### Computed mean nearest-neighbour distance and formation energy of crystals that contain gold

The table gives mean nearest-neighbour distance and formation energy of 10 crystals that contain gold. These are calculated values, obtained with PET-OMAD-S in UPET 0.3.1.

```
crystal            mean nearest-neighbour distance (Å)  formation energy (eV/atom)
Lu4Ag2AuPt (R-3m)                                 2.97                       -0.73
YScGaAu (P-43m)                                   2.95                       -0.72
ZrHfAu4 (C2/m)                                    2.87                       -0.63
YZn4Au (P6/mmm)                                   2.64                       -0.37
NbAu2 (I4/mmm)                                    2.81                       -0.12
AuSn2Sb2 (Aea2)                                   2.90                       -0.01
Ag9Au5 (P3m1)                                     2.85                       -0.01
CdAuGe8 (Cmmm)                                    2.54                        0.15
GaAuBrN (R3m)                                     2.34                        0.17
Au3BrCl2 (I4/mmm)                                 2.59                        0.21
```

- The formation energy of Au3BrCl2 is the highest in the set (0.21 eV/atom). The formation energy of Lu4Ag2AuPt is the lowest (-0.73 eV/atom).
- Sorting by formation energy roughly reverses the order by mean nearest-neighbour distance. A higher formation energy mostly means a smaller mean nearest-neighbour distance.
- The trend fails for AuSn2Sb2 and YZn4Au. Of the two, AuSn2Sb2 has the higher formation energy, at -0.01 eV/atom against -0.37 eV/atom. Yet its mean nearest-neighbour distance of 2.90 Å is larger than the 2.64 Å of YZn4Au.